We look at 12 crystals of space group Fdd2. The table gives their formation energies. The values were calculated in UPET 0.3.1 with PET-OMAD-S. Note the mean atomic mass column. It is taken from the formula, not from the calculations.

| crystal | formation energy (eV/atom) | mean atomic mass (u) |
|---|---|---|
| NaLiH4N2 | -0.48 | 7.75 |
| ZnPCN | 0.25 | 30.59 |
| TiSiGe | -0.58 | 49.53 |
| P2Se5 | 0.12 | 65.26 |
| Nb4AsP3 | -1.00 | 67.43 |
| TiAl3WSn | 0.06 | 71.89 |
| AlGaInAs3 | -0.30 | 72.72 |
| NaBiS2 | -0.76 | 74.02 |
| TaNb2P3 | -1.08 | 76.61 |
| As2Se5 | 0.02 | 77.81 |
| Hf2Al3 | -0.42 | 87.59 |
| TiWSn4 | -0.10 | 117.76 |

The formation energy ranges from -1.08 eV/atom for TaNb2P3 to 0.25 eV/atom for ZnPCN. The mean atomic mass and the formation energy show no clear relation in this table. Compare TaNb2P3 with As2Se5. The mean atomic mass is almost equal, 76.61 u and 77.81 u. But the formation energy is -1.08 eV/atom for TaNb2P3 and 0.02 eV/atom for As2Se5.